### Mean nearest-neighbour distance and surface energy for a set of films with (10-11) faces

For 7 films with (10-11) faces, the mean nearest-neighbour distance and surface energy below were computed with CHGNet 0.3.0 using the chgnet package.

| crystal | crystal structure | film | mean nearest-neighbour distance (Å) | surface energy (J/m²) |
|---|---|---|---|---|
| B(10-11) | R-3m | 4.0 Å | 1.70 | 1.397 |
| Ag(10-11) | P6_3/mmc | 4.2 Å | 2.86 | 0.568 |
| Ni(10-11) | hcp | 7.5 Å | 2.45 | 1.871 |
| TiO2(10-11) | P6_222 | 7.8 Å | 1.82 | 0.282 |
| AlCo(10-11) | R-3m | 4.7 Å | 2.42 | 1.072 |
| Zn(10-11) | hcp | 8.3 Å | 2.66 | 0.363 |
| Mg3Cd(10-11) | P6_3/mmc | 7.4 Å | 3.05 | 0.368 |

Sorting by surface energy gives no clear order in mean nearest-neighbour distance. At the extremes of mean nearest-neighbour distance stand Mg3Cd(10-11) with 3.05 Å and B(10-11) with 1.70 Å.